The table lists the Young's modulus, transverse speed of sound, density and Poisson's ratio of 9 crystals of space group Pmmm. All values were calculated with PET-OMat-S in UPET. These calculations do not show whether all of these crystals can be made. Some of them exist only on paper.

| crystal | Young's modulus (GPa) | transverse speed of sound (km/s) | density (g/cm³) | Poisson's ratio |
|---|---|---|---|---|
| Ta2AlIr | 224.93 | 2.402 | 14.80 | 0.317 |
| Mn2FePt | 312.49 | 3.230 | 12.57 | 0.192 |
| NiCuRu2 | 214.65 | 2.741 | 10.64 | 0.342 |
| Ta3WO8 | 211.83 | 2.859 | 9.67 | 0.340 |
| Nd2Zn3Tl3 | 56.92 | 1.531 | 9.27 | 0.310 |
| SnPb3TeSe2S | 56.83 | 1.733 | 7.31 | 0.294 |
| Cr3FeC4 | 419.85 | 5.105 | 6.43 | 0.253 |
| ZrNbNi2Si4 | 83.26 | 2.227 | 5.98 | 0.404 |
| Ti2TaVO8 | 221.82 | 3.856 | 5.66 | 0.318 |

Ta2AlIr has the highest density in the table, at 14.80 g/cm³. Ti2TaVO8 has the lowest density, at 5.66 g/cm³. The density does not tell us much about the Young's modulus in this table. There is no clear pattern.